### Lattice parameter a, maximum zone-centre phonon frequency without LO shift and elastic constant C11 of crystals of space group P-3m1 that contain nitrogen: calculated values

In the table that follows, 11 crystals of space group P-3m1 that contain nitrogen are listed together with their lattice parameter a, maximum zone-centre phonon frequency without LO shift and elastic constant C11. These values were not measured but calculated, with PET-OMAD-S in UPET 0.3.1.

| crystal | a (Å) | max. phonon at Γ, no LO shift (cm⁻¹) | C11 (GPa) |
|---|---|---|---|
| WMoN2 | 2.825 | 629.1 | 547 |
| HfMo3N4 | 2.876 | 598.7 | 482 |
| Hf4Ta2CN5 | 3.083 | 681.5 | 479 |
| TiTaN2 | 2.898 | 497.1 | 469 |
| ZrNb2MoN4 | 2.936 | 564.2 | 454 |
| Hf4Mo2CN5 | 3.047 | 678.0 | 454 |
| ZrHf2C2N | 3.248 | 643.5 | 447 |
| Zr3CN2 | 3.249 | 595.9 | 413 |
| Zr2VN3 | 3.146 | 570.8 | 383 |
| Zr2MoN3 | 3.241 | 559.1 | 365 |
| AlIn2N3 | 3.144 | 591.1 | 349 |

In most cases, a crystal with a higher elastic constant C11 than another had a smaller lattice parameter a. This did not hold for ZrHf2C2N and AlIn2N3. The elastic constant C11 of ZrHf2C2N was higher (447 GPa against 349 GPa), while its lattice parameter a was larger (3.248 Å against 3.144 Å). The highest elastic constant C11 in the table was that of WMoN2, 547 GPa, and the lowest was that of AlIn2N3, 349 GPa.